Band gaps of crystals of three elements

For 10 crystals of three elements, the table gives band gaps. The values come from HSE06@PBE calculations run in GPAW 26.7.0. Before these calculations, all structures had been relaxed with r2SCAN. The column of mean atomic mass is taken from the formulas alone.

```
crystal           band gap (eV)  mean atomic mass (u)
HfSi3S8 (C2/m)              1.2                    43
Ga5As4P (Imm2)              1.5                    68
Sr2PdO3 (Immm)              1.9                    55
Nb8Ag2O21 (C2/m)            3.7                    42
Rb3NaH4 (C2)                3.8                    35
Ta4Nb2O15 (Cm)              4.8                    55
LiNbO3 (R3c)                5.5                    30
CaSeO4 (Cmcm)               6.0                    31
Si2N2O (Cmc2_1)             6.6                    20
NaMgF3 (Pnma)               9.4                    21
```

NaMgF3 and HfSi3S8 mark the two ends of the range in band gap, with 9.4 eV and 1.2 eV. As a rule, the entries with a higher mean atomic mass are those with a smaller band gap. The trend does not hold for Ta4Nb2O15 and Nb8Ag2O21. Although the mean atomic mass of Ta4Nb2O15 is higher (55 u versus 42 u), its band gap is larger (4.8 eV versus 3.7 eV).